### Calculated longitudinal speed of sound, shear modulus, elastic constant C13 and elastic constant C33 of crystals of three elements

This table covers 8 crystals of three elements. The columns give longitudinal speed of sound, shear modulus, elastic constant C13 and elastic constant C33, calculated with PBEsol in the unnamed plane-wave code.

```
crystal	structure	longitudinal speed of sound (km/s)	shear modulus (GPa)	C13 (GPa)	C33 (GPa)
TiCo2Si2	I4/mmm	7.4	97.9	131.35	361
ThCu2Si2	P4/nmm	5.2	69.7	118.41	193
TiAlCu	I4mm	6.4	68.1	111.01	184
ThV2H2	P6/mmm	4.3	33.9	107.16	155
Al3NiPt	P3m1	5.9	81.5	88.22	317
Pb3SeS2	P-3m1	3.5	31.9	44.88	83
GaAlP2	P3m1	6.8	47.7	41.41	181
Ga5AsP4	R3m	5.8	51.0	38.38	168
```

- A higher elastic constant C33 mostly goes with a higher shear modulus.
- GaAlP2 and Ga5AsP4 break the trend. The elastic constant C33 is higher for GaAlP2 (181 GPa) than for Ga5AsP4 (168 GPa). The shear modulus is lower for GaAlP2 (47.7 GPa) than for Ga5AsP4 (51.0 GPa).
- TiCo2Si2 has the highest shear modulus in the table, 97.9 GPa. The lowest shear modulus belongs to Pb3SeS2, with 31.9 GPa.